## A table of crystals that contain germanium with their formation energy and elastic constant C44

The table below lists the formation energy and elastic constant C44 of 6 crystals that contain germanium, all calculated with SevenNet-0+D3(BJ) in SevenNet.

| crystal | formation energy (eV/atom) | C44 (GPa) |
|---|---|---|
| Li2GePbTe4 (I-4) | -0.425 | 3 |
| Ru4SiGe3 (R3) | -0.511 | 33 |
| HfPdGe (half-Heusler) | -0.721 | 24 |
| MgCdGeSnO6 (R3) | -1.881 | 45 |
| MgGeO3 (R32) | -2.210 | 90 |
| ZrHfTiGeO8 (I-4) | -3.006 | 50 |

Comparing the columns, crystals with a higher formation energy mostly have a lower elastic constant C44. An exception appears with Ru4SiGe3 and HfPdGe. Although Ru4SiGe3 has the higher formation energy (-0.511 eV/atom against -0.721 eV/atom), its elastic constant C44 of 33 GPa is higher than the 24 GPa of HfPdGe.

Among the crystals, 3 contain oxygen. Their formation energy averages -2.366 eV/atom, and that of the other crystals averages -0.552 eV/atom. If we sort by formation energy, Li2GePbTe4 comes out on top with -0.425 eV/atom and ZrHfTiGeO8 ends up last with -3.006 eV/atom.